This table covers 7 point defects in crystals that contain chlorine. It shows maximum atomic spin moment and gap between filled and empty levels. These were computed with HSE06, using the unnamed plane-wave code. The atomic positions and cells were first relaxed with r2SCAN.

```
crystal   crystal structure                               defect  max. spin moment of an atom (μB)  gap between filled and empty levels (eV)
Hg3S2Cl2              I2_13           As-doped, cell of 28 atoms                               0.3                                      1.35
SrCl2              fluorite         Cl vacancy, cell of 23 atoms                               0.0                                      1.00
KSn2Cl5              I4/mcm                             12.5% In                               0.3                                      1.31
CaCl2O4                   –  Ca vacancy, sheet, cell of 27 atoms                               0.1                                      0.00
CsCl              CsCl type     F interstitial, cell of 33 atoms                               0.4                                      1.92
SrBiClO2               Cmcm                             16.7% Se                               0.6                                      1.09
LaClO                P4/nmm            S-doped, cell of 48 atoms                               0.7                                      1.77
```

The largest gap between filled and empty levels in the table belongs to the F interstitial in CsCl. The smallest belongs to the Ca vacancy in CaCl2O4. Compare gap between filled and empty levels and maximum atomic spin moment. In most cases, the crystal with the larger gap between filled and empty levels also has the larger maximum atomic spin moment. The tendency does not hold for As-doped Hg3S2Cl2 and SrBiClO2 with 16.7% Se. The gap between filled and empty levels is 1.35 eV for As-doped Hg3S2Cl2 and 1.09 eV for SrBiClO2 with 16.7% Se. The maximum atomic spin moment is 0.3 μB for As-doped Hg3S2Cl2 and 0.6 μB for SrBiClO2 with 16.7% Se, so smaller for As-doped Hg3S2Cl2.